## Results for point defects in crystals that contain nitrogen, defect formation energy and density of states near the Fermi level

Below, the defect formation energy and density of states near the Fermi level of 19 point defects in crystals that contain nitrogen are shown. These values were obtained from PBEsol calculations in VASP.

\begin{tabular}{lrrrr}
\hline
crystal & crystal structure & defect & defect formation energy (eV) & DOS within 0.4 eV of the Fermi level (states/eV per atom) \\
\hline
Nb2CN & P3m1 & N-on-C antisite, cell of 36 atoms & -2.1 & 0.60 \\
Zr2Hf2C3N & R-3m & N-on-C antisite (next to 3 Hf and 3 Zr), cell of 32 atoms & -2.1 & 0.19 \\
Hf2CN & P4/mmm & N-on-C antisite, cell of 32 atoms & -1.8 & 0.23 \\
Ti3NbCN3 & R3m & Ti-on-Nb antisite, cell of 32 atoms & -1.1 & 0.38 \\
ZrHfTiN3 & P2/m & Hf-on-Zr antisite, cell of 24 atoms & -0.1 & 0.34 \\
AlInSbN & P3m1 & In vacancy, cell of 35 atoms & 0.9 & 0.20 \\
Ru2WN3 & P3m1 & Ru vacancy (site 1 of 4), cell of 47 atoms & 1.4 & 0.53 \\
WMoN2 & P3m1 & N vacancy (next to 1 Mo and 3 W), cell of 35 atoms & 1.5 & 0.66 \\
TiNbCN & R3m & H interstitial, cell of 29 atoms & 1.5 & 0.34 \\
ZrMoN2 & P-6m2 & Zr vacancy, cell of 35 atoms & 1.6 & 0.29 \\
Hf2Ti2C3N & R3m & C-on-N antisite, cell of 32 atoms & 2.1 & 0.18 \\
Ti5C2N3 & R-3m & O interstitial, cell of 41 atoms & 2.2 & 0.32 \\
Ti2N & P4\_2/mnm & N interstitial, cell of 25 atoms & 2.7 & 0.46 \\
HfTi2N3 & I4/mmm & Ti vacancy, cell of 29 atoms & 3.0 & 0.29 \\
ZrTiN2 & P4/mmm & N vacancy (next to 2 Ti and 4 Zr), cell of 31 atoms & 3.4 & 0.42 \\
Zr2HfN3 & I4/mmm & N vacancy (next to 4 Hf and 2 Zr), cell of 29 atoms & 3.6 & 0.33 \\
CrMoCN & P-6m2 & N interstitial, cell of 33 atoms & 3.7 & 0.45 \\
Ta5NbN6 & P-6 & Ta vacancy (site 3 of 4), cell of 35 atoms & 4.2 & 0.20 \\
Zr2CN & Pmmm & Zr vacancy (next to 2 C and 4 N), +3\% biaxial strain in the (100) plane, cell of 31 atoms & 5.5 & 0.21 \\
\hline
\end{tabular}

A clear link between defect formation energy and density of states near the Fermi level is not seen here. At the top of the range in density of states near the Fermi level stands the N vacancy in WMoN2, with 0.66 states/eV per atom. At the bottom stands the C-on-N antisite in Hf2Ti2C3N, with 0.18 states/eV per atom.

The defects carry no charge. Energies are stated for exchange of atoms with the pure elements.